We ran LDA calculations in CP2K 2026.2 for 11 crystals of space group P-3m1 that contain silicon. The table shows the resulting lattice parameters a. The mean atomic mass is not a calculated result. It follows from the formula.

| crystal | a (Å) | mean atomic mass (u) |
|---|---|---|
| SiGe5 | 3.909 | 65.2 |
| Si5Ge | 3.815 | 35.5 |
| AlCo2Si2 | 3.856 | 40.2 |
| SiGe | 3.861 | 50.4 |
| SiGe3 | 3.897 | 61.5 |
| Si2C | 3.450 | 22.7 |
| SiH | 3.833 | 14.5 |
| YCd2Si2 | 4.269 | 74.0 |
| Si5Sn | 3.911 | 43.2 |
| Si2Ge | 3.855 | 42.9 |
| Si3H | 3.806 | 21.3 |

The largest lattice parameter a in the table belongs to YCd2Si2, at 4.269 Å. The smallest belongs to Si2C, at 3.450 Å. Where the mean atomic mass is higher, the lattice parameter a is usually larger too. SiGe3 breaks the pattern when set beside Si5Sn. Its mean atomic mass is higher (61.5 u against 43.2 u). Its lattice parameter a, however, is smaller (3.897 Å against 3.911 Å).